I've put the minimum direct gaps of 8 crystals of space group C2 into the table below. The figures come from PBE+U calculations run in SIESTA. The crystal structures themselves come from an earlier relaxation with PBE. The mean atomic masses come straight from the chemical formulae rather than from the calculations.

```
crystal  mean atomic mass (u)  minimum direct gap (eV)
Si2SnO6                  30.1                      3.4
TiGe2O6                  32.1                      4.0
TiSiO4                   23.3                      4.1
SiGeO4                   27.5                      4.3
TiSi2O6                  22.2                      4.4
Si2GeO6                  25.0                      4.8
HfSiO4                   45.1                      5.1
ZrSiO4                   30.6                      5.1
```

The minimum direct gap does not follow the mean atomic mass in any clear way in this set. Although Si2SnO6 and ZrSiO4 share nearly the same mean atomic mass, 30.1 u against 30.6 u, the minimum direct gap of Si2SnO6 is 3.4 eV and that of ZrSiO4 is 5.1 eV, a clear difference.